Values of formation energy and basal-plane lattice thermal conductivity at 300 K for a set of crystals that contain arsenic

Below are the formation energy and basal-plane lattice thermal conductivity at 300 K of 15 crystals that contain arsenic, all calculated with PET-OMAD-S in UPET 0.3.1.

| crystal | structure | formation energy (eV/atom) | basal-plane lattice thermal conductivity at 300 K (W/(m K)) |
|---|---|---|---|
| Ga3AsP2 | P3m1 | −0.37 | 35 |
| Al6SbAs4P | P3m1 | −0.37 | 28 |
| AlB2AsP2 | I-4m2 | −0.18 | 129 |
| CaMg2As2 | P-3m1 | −0.95 | 6 |
| In6Sb2AsP3 | P3m1 | −0.12 | 7 |
| In2BiAs | I-42d | −0.06 | 3 |
| In2AsP | P-4m2 | −0.20 | 38 |
| In6SbAs4P | P3m1 | −0.16 | 8 |
| B4Sb3As | I-42m | 0.29 | 113 |
| Al2GaAs2P | I-4m2 | −0.43 | 30 |
| Al3As2N | I-4m2 | −0.50 | 17 |
| Ga6SbAs4P | P3m1 | −0.27 | 18 |
| Al3Sb2As | P3m1 | −0.19 | 29 |
| Ga2In4Sb3As3 | P3m1 | −0.12 | 7 |
| Al2GaAs3 | P3m1 | −0.39 | 36 |

For these crystals, the formation energy does not follow the basal-plane lattice thermal conductivity at 300 K in any obvious way. Down the group, the basal-plane lattice thermal conductivity at 300 K decreases step by step: Al6SbAs4P 28 W/(m K), Ga6SbAs4P 18 W/(m K), In6SbAs4P 8 W/(m K).